The table lists minimum optical phonon frequency, maximum zone-centre phonon frequency without LO shift and band gap for 10 crystals of space group I-42m. I calculated every value with LDA, running VASP 6.6.1.

| crystal | min. optical phonon at Γ (cm⁻¹) | max. phonon at Γ, no LO shift (cm⁻¹) | band gap (eV) |
|---|---|---|---|
| SrCaTi2O6 | -77.4 | 838 | 2.22 |
| CaTi2PbO6 | -87.9 | 817 | 1.75 |
| BaCaTi2O6 | -90.1 | 799 | 1.96 |
| SrLi2GeS4 | 105.7 | 402 | 1.88 |
| GaIn3S4 | -44.5 | 358 | 0.00 |
| Ag2HgSiTe4 | 25.1 | 344 | 0.00 |
| Cs2RbTaSe8 | 12.3 | 297 | 0.47 |
| MgCd2HgSe4 | 34.4 | 290 | 0.57 |
| Mg2GaAgTe4 | 37.9 | 269 | 1.20 |
| GaIn3Se4 | -35.0 | 254 | 0.00 |

Broadly speaking, a crystal with a higher maximum zone-centre phonon frequency without LO shift also has a larger band gap, but the pattern is not strict. GaIn3S4 and Mg2GaAgTe4 go the other way. The maximum zone-centre phonon frequency without LO shift is 358 cm⁻¹ for GaIn3S4 and 269 cm⁻¹ for Mg2GaAgTe4, so higher for GaIn3S4, but the band gap of GaIn3S4 is smaller, 0.00 eV against 1.20 eV. Taking the 3 crystals that contain calcium, the mean maximum zone-centre phonon frequency without LO shift is 818 cm⁻¹, against 316 cm⁻¹ for the rest.

Compared with measurements, band gaps from LDA are usually on the small side. About the phonon table: frequencies shown with a minus sign are imaginary, so the structure they belong to is not stable as given.